Below you will find 6 crystals of space group Pm that contain nitrogen, each with its lattice parameter b, mean nearest-neighbour distance, density and effective electron mass. These numbers were calculated, not measured: the method is WC, and the program is SIESTA 5.4.2.

```
crystal	b (Å)	mean nearest-neighbour distance (Å)	density (g/cm³)	electron mass (mₑ)
BaPbC2S2N2Cl2	4.4483	1.98	4.13	0.81
Hf3Ge3N8	3.2871	1.92	7.16	0.44
Ge3Sn3N8	3.2615	1.92	5.65	0.16
Zr3Si3N8	3.1624	1.83	4.10	0.83
Hf3Si3N8	3.1531	1.82	6.49	0.65
Si3Ge3N8	3.0092	1.77	4.24	0.42
```

There is a tendency here: a larger lattice parameter b usually goes along with a larger mean nearest-neighbour distance. The largest mean nearest-neighbour distance belongs to BaPbC2S2N2Cl2 (1.98 Å), and the smallest to Si3Ge3N8 (1.77 Å).